### Calculated degrees of spin polarisation near the Fermi level for crystals that contain sulfur

Below you'll find degrees of spin polarisation near the Fermi level of 18 crystals that contain sulfur, as calculated with r2SCAN in VASP 6.6.1. For the structures themselves, a prior relaxation with PBE+D3(BJ) was used. Unlike the other columns, the mean atomic mass follows from the formula alone.

```
crystal   structure  degree of spin polarisation (%)  mean atomic mass (u)
TiPS3           R-3                             37.9                 35.00
VCrS4         P-6m2                             41.3                 38.53
V2AsPS6          Cm                             99.8                 40.01
MnS          P4/nmm                             16.2                 43.50
CoS          P4/nmm                             42.3                 45.50
VSbS4          P3m1                             45.1                 50.16
TaFeS4        P-6m2                              3.9                 60.84
VMoSe2S2      P-6m2                             45.4                 61.49
VPtS4          P2/m                             64.9                 62.38
HfTaVS6        P3m1                             49.6                 66.97
ZrReS4        P-6m2                             34.6                 67.61
ZrV2Se5S       P3m1                             70.5                 68.89
TiWTeS3        P3m1                             59.8                 75.91
VWSe2S2       P-6m2                             46.6                 76.14
VWTeS3         P3m1                             62.5                 76.43
Fe4Te3S        Amm2                             20.7                 79.78
TaReS4        P-6m2                             20.1                 82.57
TiWTe2S2      P-6m2                             38.2                 91.84
```

Of all entries, V2AsPS6 shows the highest degree of spin polarisation near the Fermi level, 99.8 %, and TaFeS4 the lowest, 3.9 %. Mean atomic mass and degree of spin polarisation near the Fermi level show no clear relation here. The mean atomic mass of TaFeS4 (60.84 u) is close to that of VMoSe2S2 (61.49 u). Their degree of spin polarisation near the Fermi level, however, is 3.9 % and 45.4 % respectively.